The values in the table were obtained from PET-OMAD-S calculations in UPET 0.3.1 and cover the volume per atom and longitudinal speed of sound of 11 crystals that contain silicon.

\begin{tabular}{lrrr}
\hline
crystal & structure & volume per atom (Å³) & longitudinal speed of sound (km/s) \\
\hline
Si2Ge3Pb & Cm & 24.2 & 4.25 \\
Si3Ge5SnPb & Cm & 24.3 & 4.37 \\
MgSiSbAs & I2\_12\_12\_1 & 26.4 & 4.49 \\
Mg4SiPb & P4/mmm & 23.6 & 4.70 \\
PtSi & Pnma & 14.9 & 4.71 \\
Ta2Si & I4/mcm & 15.8 & 4.79 \\
TaNbSi2 & R-3m & 16.6 & 5.27 \\
NiIr3Si8 & Pm-3m & 14.6 & 5.36 \\
LaCu2Si2 & Fmmm & 16.5 & 5.42 \\
Hf3Ti2SiC6 & P31m & 13.1 & 6.02 \\
Mg2TiSiO6 & R3 & 9.5 & 8.99 \\
\hline
\end{tabular}

Crystals with a higher longitudinal speed of sound mostly had a smaller volume per atom. Against this tendency, MgSiSbAs had a higher longitudinal speed of sound than Si2Ge3Pb (4.49 km/s against 4.25 km/s) but a volume per atom that was larger (26.4 Å³ against 24.2 Å³).

Another exception was found for TaNbSi2 and PtSi. Although the longitudinal speed of sound of TaNbSi2 was higher (5.27 km/s, compared with 4.71 km/s for PtSi), its volume per atom of 16.6 Å³ was larger than the 14.9 Å³ of PtSi. With a longitudinal speed of sound of 4.70 km/s for Mg4SiPb and 4.71 km/s for PtSi, the two crystals were close in longitudinal speed of sound, yet their volume per atom came out clearly apart, at 23.6 Å³ and 14.9 Å³. We did not determine whether every crystal in the list can be made. Some of them exist only on paper, and calculations of this kind do not decide the question.